**Calculated mean nearest-neighbour distance, density of states near the Fermi level and formation energy of crystals that contain molybdenum**

Listed here are 9 crystals that contain molybdenum together with their mean nearest-neighbour distance, density of states near the Fermi level and formation energy, as calculated in VASP at the r2SCAN level.

```
crystal            mean nearest-neighbour distance (Å)  DOS within 0.2 eV of the Fermi level (states/eV per atom)  formation energy (eV/atom)
HfMoN2 (C2/m)                                   2.1888                                                        0.2                      -1.241
ZrTi2MoC4 (C2/m)                                2.1783                                                        0.3                      -0.778
W2MoSi6 (Fmmm)                                  2.5865                                                        0.1                      -0.358
WMo2Si5Ge (Cm)                                  2.5881                                                        0.1                      -0.333
TiNbMo2Si4 (Pmm2)                               2.5958                                                        0.5                      -0.297
TaW2Mo (F-43m)                                  2.7662                                                        0.4                      -0.113
W3Mo (R-3m)                                     2.7313                                                        0.4                      -0.004
WMo5 (C2/m)                                     2.7317                                                        0.5                      -0.002
MoSn (P2_13)                                    2.6797                                                        0.9                       0.280
```

There is a broad tendency for the formation energy and the mean nearest-neighbour distance to rise together, with some exceptions. Compare MoSn and TaW2Mo: the formation energy is higher for MoSn (0.280 eV/atom as opposed to -0.113 eV/atom), yet the mean nearest-neighbour distance of MoSn is smaller, at 2.6797 Å against 2.7662 Å. Of the crystals listed, MoSn has the highest formation energy (0.280 eV/atom) and HfMoN2 the lowest (-1.241 eV/atom).